# Calculated elastic constant C11, maximum zone-centre phonon frequency without LO shift, bulk modulus and elastic constant C44 of crystals of space group P-3m1

The elastic constant C11, maximum zone-centre phonon frequency without LO shift, bulk modulus and elastic constant C44 given here for 12 crystals of space group P-3m1 are calculated values (PET-MAD-S 1.6, UPET).

| crystal | C11 (GPa) | max. phonon at Γ, no LO shift (cm⁻¹) | bulk modulus (GPa) | C44 (GPa) |
|---|---|---|---|---|
| Ge2PbTe3 | 81.41 | 154.26 | 44.1 | 47.0 |
| YSc2N3 | 357.19 | 634.83 | 171.6 | 146.3 |
| P3Se2S | 121.54 | 252.82 | 85.0 | 28.4 |
| TiNb2C3 | 450.81 | 584.55 | 240.1 | 193.6 |
| TiAlMoC | 280.54 | 630.61 | 148.1 | 129.4 |
| InAu3Bi4 | 83.68 | 133.88 | 63.0 | 19.8 |
| NaLiV2O4 | 402.73 | 746.61 | 167.5 | 87.4 |
| NaLiTa2O4 | 379.16 | 645.47 | 145.6 | 71.4 |
| HfTaAlC | 292.24 | 623.65 | 151.2 | 138.3 |
| NaLiNb2O4 | 341.57 | 652.34 | 135.8 | 65.3 |
| YCd2Ge2 | 117.99 | 188.46 | 65.1 | 23.6 |
| Ti3V3Al2C4 | 313.70 | 640.62 | 156.2 | 145.1 |

In general, the elastic constant C11 is higher where the maximum zone-centre phonon frequency without LO shift is higher. One deviation concerns NaLiNb2O4 and TiNb2C3: with 652.34 cm⁻¹ against 584.55 cm⁻¹, NaLiNb2O4 has the higher maximum zone-centre phonon frequency without LO shift, yet its elastic constant C11, 341.57 GPa, is lower than the 450.81 GPa of TiNb2C3. The maximum zone-centre phonon frequency without LO shift ranges from 133.88 cm⁻¹ for InAu3Bi4 to 746.61 cm⁻¹ for NaLiV2O4. The 3 crystals that contain sodium have a mean maximum zone-centre phonon frequency without LO shift of 681.47 cm⁻¹, compared with 427.08 cm⁻¹ for the others.